# Change in volume per atom and distance to the site's neighbours for a set of point defects in crystals that contain titanium

The table lists the change in volume per atom and distance to the site's neighbours of 7 point defects in crystals that contain titanium, calculated with PBEsol in VASP.

| crystal | crystal structure | defect | change in volume (%) | mean distance to neighbours (Å) |
|---|---|---|---|---|
| Hf2Ti2C3N | R-3m | 16.7% P | 5.28 | 2.594 |
| Ti5Al10Ru | P4mm | 10% Hf | 1.06 | 2.838 |
| Zr2Ti2CN3 | R-3m | F-doped, cell of 32 atoms | 1.01 | 2.355 |
| Ti3AlC | Pm-3m | Hf-doped, cell of 40 atoms | 0.99 | 2.156 |
| TiTaCN | R3m | 14.3% O | 0.38 | 2.271 |
| Hf3TiN4 | Pmmm | Zr-doped, cell of 32 atoms | 0.31 | 2.247 |
| Ti2Si3C5 | R3m | 6.67% N | -0.61 | 1.938 |

The distance to the site's neighbours and the change in volume per atom tend to rise together. An exception: Ti5Al10Ru with 10% Hf, with a larger distance to the site's neighbours than Hf2Ti2C3N with 16.7% P (2.838 Å against 2.594 Å), has a change in volume per atom of 1.06 %, which is smaller than the 5.28 % of Hf2Ti2C3N with 16.7% P.